Calculated minimum direct gaps for crystals that contain zinc

We calculate the minimum direct gaps of 11 crystals that contain zinc with PBE, using SIESTA, and collect the results below. The structures are relaxed with PBEsol first and then used as they are. The calculations do not produce the mean atomic mass. The formula determines it.

```
crystal                mean atomic mass (u)  minimum direct gap (eV)
HfZnO3 (R3c)                           58.4                      3.8
MgZnSiO4 (I2_12_12_1)                  26.0                      3.7
ZnGeN2 (Pna2_1)                        41.5                      2.1
ZnCd2S3 (C2)                           64.4                      1.6
MgZnTe2 (R3m)                          86.2                      1.6
Zn3Cd2SeS4 (R3m)                       62.8                      1.6
ZnSiAs2 (I-42d)                        60.8                      1.3
ZnCdTe2 (R3m)                         108.2                      1.0
ZnHgS2 (P2)                            82.5                      0.8
MgZnHgTe3 (P3m1)                      112.2                      0.7
ZnCd4HgTe4Se2 (P3m1)                  115.3                      0.2
```

Crystals with a larger minimum direct gap mostly have a lower mean atomic mass. The trend fails for ZnCd2S3 against ZnSiAs2: ZnCd2S3 leads in minimum direct gap (1.6 eV against 1.3 eV), but its mean atomic mass is higher (64.4 u against 60.8 u).